**Point defects in crystals that contain sulfur: distance to the site's neighbours and gap between filled and empty levels**

The following table covers 10 point defects in crystals that contain sulfur and gives their distance to the site's neighbours and gap between filled and empty levels as calculated with HSE06 in the unnamed code.

\begin{tabular}{lrrrr}
\hline
crystal & crystal structure & defect & mean distance to neighbours (Å) & gap between filled and empty levels (eV) \\
\hline
SnS2 & Fd-3m & Te-doped, cell of 48 atoms & 2.849 & 1.7 \\
CdAg2SnSeS3 & Cm & Zn-doped, cell of 32 atoms & 2.417 & 0.0 \\
AlGaCu2S4 & I-42m & 6.25\% Zn & 2.344 & 0.0 \\
AgCSN & Pnnm & Se-doped, cell of 64 atoms & 1.815 & 3.4 \\
Sc2S3 & Fddd & Ti-doped, cell of 40 atoms & 2.517 & 1.4 \\
PtS & P4\_2/mmc & Al-doped, cell of 32 atoms & 2.405 & 0.0 \\
Cu2SiS3 & Cmc2\_1 & Zn-doped, cell of 36 atoms & 2.357 & 0.9 \\
BaAu2SnS4 & C222\_1 & Pb-doped, cell of 32 atoms & 2.529 & 1.3 \\
AgSbS & Pnma & P-doped, cell of 24 atoms & 2.447 & 0.0 \\
Cu2ZnSnS4 & I-42m & Ti-doped, cell of 40 atoms & 2.288 & 1.6 \\
\hline
\end{tabular}

Te-doped SnS2 has the largest distance to the site's neighbours in the table, at 2.849 Å, and Se-doped AgCSN the smallest, at 1.815 Å. These results do not tie the gap between filled and empty levels to the distance to the site's neighbours in any consistent way.